## Maximum shift of a host atom and density of states near the Fermi level results for hafnium interstitials

The table below lists the maximum shift of a host atom and density of states near the Fermi level of 6 hafnium interstitials, calculated with PBEsol in the unnamed code.

| crystal | crystal structure | defect | max. shift of a host atom (Å) | DOS within 0.4 eV of the Fermi level (states/eV per atom) |
|---|---|---|---|---|
| ZrHfTa2N2 | P4mm | Hf interstitial, cell of 25 atoms | 2.408 | 0.61 |
| HfH2 | I4/mmm | Hf interstitial, cell of 25 atoms | 1.059 | 0.25 |
| Hf3GaC | Cmcm | Hf interstitial, cell of 31 atoms | 0.809 | 0.52 |
| Hf3Ge2 | P4/mbm | Hf interstitial, cell of 41 atoms | 0.758 | 0.52 |
| ZrHf4C5 | C2/m | Hf interstitial, cell of 31 atoms | 0.495 | 0.22 |
| HfVN2 | P-6m2 | Hf interstitial, cell of 33 atoms | 0.289 | 0.57 |

The highest density of states near the Fermi level in the table belonged to the Hf interstitial in ZrHfTa2N2, at 0.61 states/eV per atom, and the lowest to the Hf interstitial in ZrHf4C5, at 0.22 states/eV per atom. Sorting the entries by maximum shift of a host atom did not bring any order into the density of states near the Fermi level.